Shear modulus, minimum optical phonon frequency, volume per atom and density of crystals of four elements

For 13 crystals of four elements, the table gives the shear modulus, minimum optical phonon frequency, volume per atom and density that PET-MAD-S 1.6 calculations in UPET yield.

| crystal | structure | shear modulus (GPa) | min. optical phonon at Γ (cm⁻¹) | volume per atom (Å³) | density (g/cm³) |
|---|---|---|---|---|---|
| K5PS4Cl2 | Amm2 | 6 | 30.87 | 30.5 | 1.931 |
| AlInCdTe4 | I-4 | 16 | 49.83 | 34.3 | 5.288 |
| Mg2Cu2AsP | P-6m2 | 18 | -44.78 | 16.2 | 4.799 |
| LiCu2SbS4 | I-42m | 23 | 76.54 | 20.1 | 3.964 |
| Al5Ga3Sb4As4 | Cm | 32 | 46.30 | 26.4 | 4.441 |
| NaLaAl2Ge2 | Pmm2 | 34 | 51.96 | 23.7 | 4.215 |
| Ga2InAsP2 | I-4m2 | 39 | 73.96 | 22.9 | 4.730 |
| Y2AlGe2Sn | C2/m | 41 | 58.77 | 21.9 | 5.917 |
| Al5B2As5P2 | R3m | 52 | 48.82 | 19.6 | 3.583 |
| ScAl2In3N6 | P31m | 72 | 134.21 | 13.5 | 5.401 |
| NbMoCN | R3m | 89 | 165.60 | 10.8 | 8.238 |
| TiTa2NbN4 | R3m | 103 | 98.11 | 10.5 | 11.060 |
| Hf2VCN2 | Immm | 139 | 132.44 | 11.0 | 11.275 |

The lowest minimum optical phonon frequency belongs to Mg2Cu2AsP (-44.78 cm⁻¹), the highest minimum optical phonon frequency to NbMoCN (165.60 cm⁻¹). In most cases, a crystal with a higher minimum optical phonon frequency also shows a higher shear modulus. Compare LiCu2SbS4 with Al5B2As5P2: the minimum optical phonon frequency is 76.54 cm⁻¹ for LiCu2SbS4 and 48.82 cm⁻¹ for Al5B2As5P2, while the shear modulus is 23 GPa and 52 GPa. So the crystal with the higher minimum optical phonon frequency here has the lower shear modulus. A similar minimum optical phonon frequency, 134.21 cm⁻¹ for ScAl2In3N6 and 132.44 cm⁻¹ for Hf2VCN2, does not bring a similar shear modulus. The values are 72 GPa and 139 GPa. Splitting the table, we find a mean minimum optical phonon frequency of 132.59 cm⁻¹ for the 4 crystals that contain nitrogen and of 43.59 cm⁻¹ for all others.

Where the table gives a negative frequency, the mode is in fact imaginary. The structure then does not sit at a stable point in this form.